# The band gap, bulk modulus, Poisson's ratio and lattice parameter a of crystals with the zinc-blende structure

The table below lists the band gap, bulk modulus, Poisson's ratio and lattice parameter a of 8 crystals with the zinc-blende structure, all calculated with rev-vdW-DF2 in CP2K.

```
crystal  band gap (eV)  bulk modulus (GPa)  Poisson's ratio  a (Å)
InSb             0.000               37.11             0.30   6.64
ZnTe             0.939               44.95             0.30   6.18
AlSb             1.243               49.03             0.25   6.23
SiSn             0.455               53.97             0.22   6.08
GaAs             0.000               59.98             0.24   5.75
SnC              1.139              114.27             0.20   5.11
GaN              1.415              173.01             0.26   4.55
BN               4.571              370.57             0.12   3.62
```

The bulk modulus ranges from 37.11 GPa for InSb up to 370.57 GPa for BN. The lattice parameter a and the bulk modulus tend to move in opposite directions: a larger lattice parameter a mostly goes with a lower bulk modulus. Compare AlSb with ZnTe. The lattice parameter a is 6.23 Å for AlSb and 6.18 Å for ZnTe, so AlSb has the larger lattice parameter a, but its bulk modulus is higher: 49.03 GPa against 44.95 GPa.